The table lists distance to the site's neighbours and change in volume per atom for 11 point defects in crystals that contain arsenic, all computed with r2SCAN in the unnamed code.

| crystal | crystal structure | defect | mean distance to neighbours (Å) | change in volume (%) |
|---|---|---|---|---|
| Ga3InSb2As2 | P3m1 | Be-doped, +1.6% biaxial strain in the (0001) plane, cell of 32 atoms | 2.50 | -0.35 |
| HfMoAs4 | Cm | Sb-doped, cell of 36 atoms | 2.91 | 0.94 |
| Ga2SbAs | R3m | Sn-doped, cell of 32 atoms | 2.58 | -0.22 |
| SrPd2As2 | P4/mmm | 25% In | 2.74 | 6.56 |
| GaAs | wurtzite | Ag-doped, cell of 36 atoms | 2.52 | 0.46 |
| Al3InBAs5 | R3m | Ga-doped, cell of 40 atoms | 2.42 | -1.27 |
| Al3GaSb2AsP | Pm | Ge-doped, cell of 32 atoms | 2.47 | -1.45 |
| Ga7SbAs3P3 | Imm2 | Fe-doped, cell of 28 atoms | 2.39 | -0.14 |
| In2CuAsSe2 | I-4m2 | Br-doped, cell of 30 atoms | 2.91 | 2.48 |
| In3AsP2 | Imm2 | 11.1% Si | 2.56 | -0.11 |
| Nb2AsP | Imm2 | S-doped, cell of 36 atoms | 2.57 | -0.65 |

Split the table: the 5 crystals that contain gallium average 2.49 Å in distance to the site's neighbours, the others 2.69 Å. A larger distance to the site's neighbours usually goes with a larger change in volume per atom. Compare Sn-doped Ga2SbAs and Ag-doped GaAs: the distance to the site's neighbours of Sn-doped Ga2SbAs is larger (2.58 Å against 2.52 Å), while its change in volume per atom is smaller (-0.22 % against 0.46 %).